# The elastic constant C13 and elastic constant C33 of crystals of space group P-6m2 that contain antimony

With PET-OMAD-S in UPET, the elastic constant C13 and elastic constant C33 were calculated for 12 crystals of space group P-6m2 that contain antimony, and the table collects the results.

| crystal | C13 (GPa) | C33 (GPa) |
|---|---|---|
| Mg6GaSb | 27.31 | 65.3 |
| Sn2SbI | 28.30 | 65.8 |
| Ba2Cu2SbP | 32.91 | 68.2 |
| Sn2SbCl | 36.08 | 47.2 |
| Al4SbPS3 | 38.84 | 113.6 |
| In2Bi3Sb | 42.70 | 70.4 |
| LaSb2As3 | 49.33 | 115.0 |
| In2SbP3 | 50.69 | 166.4 |
| ScAl2Sb3 | 51.83 | 97.0 |
| Cu2BiSb | 56.97 | 127.8 |
| LaRu3SiSb | 129.87 | 298.3 |
| Mo2SbAs | 152.96 | 327.6 |

At the extremes of elastic constant C33 stand Mo2SbAs with 327.6 GPa and Sn2SbCl with 47.2 GPa. A higher elastic constant C33 mostly goes with a higher elastic constant C13.

An exception is Sn2SbI: its elastic constant C33 is higher than that of Sn2SbCl (65.8 GPa against 47.2 GPa), yet its elastic constant C13 is lower (28.30 GPa against 36.08 GPa). LaSb2As3 likewise departs from the trend. With a higher elastic constant C33 than ScAl2Sb3 (115.0 GPa against 97.0 GPa), it has an elastic constant C13 that is lower, 49.33 GPa against 51.83 GPa.